# Calculated density and effective electron mass for crystals of space group Pm-3m

Below are 6 crystals of space group Pm-3m. For each, the density and effective electron mass are given. The values come from r2SCAN calculations in VASP.

```
crystal   density (g/cm³)  electron mass (mₑ)
Mg8Si3Ge             2.29                0.23
CsK3F4               3.15                0.52
YAl3N4               4.54                0.33
Ca3PbF8              4.59                1.10
Al3InN4              5.45                0.36
Hf3SnO8             10.10                0.32
```

No consistent relation between the density and the effective electron mass appears in this set. Compare YAl3N4 and Ca3PbF8. Density: 4.54 g/cm³ and 4.59 g/cm³. Effective electron mass: 0.33 mₑ and 1.10 mₑ. Similar density, different effective electron mass.